Table of density, volume per atom and band gap for crystals that contain rubidium

The table lists the density, volume per atom and band gap of 7 crystals that contain rubidium, calculated with PBEsol in the unnamed plane-wave code. The mean atomic mass is not a calculated result. It follows from the chemical formula. Calculated with PBEsol, band gaps usually come out below the measured values.

| crystal | mean atomic mass (u) | density (g/cm³) | volume per atom (Å³) | band gap (eV) |
|---|---|---|---|---|
| Rb2SnCl6 (Fm-3m) | 56 | 3.24 | 28.63 | 2.44 |
| RbBr (I4/mmm) | 83 | 3.41 | 40.27 | 4.16 |
| Rb2PdP2 (Cmcm) | 68 | 4.02 | 28.00 | 1.00 |
| Rb2NaScI6 (Fm-3m) | 100 | 4.05 | 41.03 | 2.19 |
| RbBr (CsCl type) | 83 | 4.07 | 33.71 | 4.03 |
| RbAu (CsCl type) | 141 | 7.21 | 32.54 | 0.15 |
| RbBiO3 (cubic perovskite) | 68 | 7.41 | 15.34 | 0.00 |

Crystals with a larger band gap mostly have a lower density. One exception is RbBr (CsCl type) against Rb2PdP2: RbBr (CsCl type) has the larger band gap (4.03 eV against 1.00 eV), yet its density is higher (4.07 g/cm³ against 4.02 g/cm³).